**Table of minimum direct gaps for crystals of space group R-3m that contain sulfur**

The minimum direct gaps of 6 crystals of space group R-3m that contain sulfur were calculated with PBEsol. The program was SIESTA 5.4.2. The results are in the table. Structure relaxation was done earlier, with r2SCAN. The mean atomic mass does not come from the calculations. It is found from the formula alone.

| crystal | mean atomic mass (u) | minimum direct gap (eV) |
|---|---|---|
| CsLuS2 | 93.00 | 2.6 |
| AlAuS2 | 72.02 | 2.1 |
| Pb2SeS | 131.36 | 0.4 |
| ScAuS2 | 76.51 | 1.8 |
| InAuS2 | 93.98 | 1.0 |
| GaAuS2 | 82.70 | 1.4 |

Sort the crystals by minimum direct gap. The mean atomic mass then mostly falls. So a larger minimum direct gap tends to mean a lower mean atomic mass. The trend fails for CsLuS2 and ScAuS2. Their minimum direct gap values are 2.6 eV and 1.8 eV. Their mean atomic mass values are 93.00 u and 76.51 u. The mean atomic mass of CsLuS2 is higher, although its minimum direct gap is larger. Of all the crystals, CsLuS2 has the largest minimum direct gap. It is 2.6 eV. At the other end stands Pb2SeS, with 0.4 eV. Going down the group in AlAuS2 2.1 eV, GaAuS2 1.4 eV, InAuS2 1.0 eV, the minimum direct gap falls step by step.